Here we look at 6 crystals that contain molybdenum. Their maximum atomic spin moments were calculated in FLEUR MaX-R8.1 with revPBE, and the table below shows the results. The structures entering these calculations come from an earlier relaxation with PBEsol. The column with the mean atomic mass is derived from the formula and does not come from the calculations.

| crystal | mean atomic mass (u) | max. spin moment of an atom (μB) |
|---|---|---|
| Cr3MoO8 (P2/m) | 31.66 | 2.107 |
| K2MoCl6 (Fm-3m) | 42.98 | 1.462 |
| NaMo2O4 (I4_1/amd) | 39.84 | 1.167 |
| NiMoSi (half-Heusler) | 60.91 | 0.857 |
| Ti4MoAs4C (P3m1) | 59.91 | 0.462 |
| CoMoSi (half-Heusler) | 60.99 | 0.326 |

As for the maximum atomic spin moment, the two ends of the range are marked by Cr3MoO8 with 2.107 μB and by CoMoSi with 0.326 μB. Crystals with a larger maximum atomic spin moment tend to have a lower mean atomic mass. Contrary to this tendency, K2MoCl6 has a larger maximum atomic spin moment than NaMo2O4 (1.462 μB against 1.167 μB), while its mean atomic mass is higher (42.98 u against 39.84 u).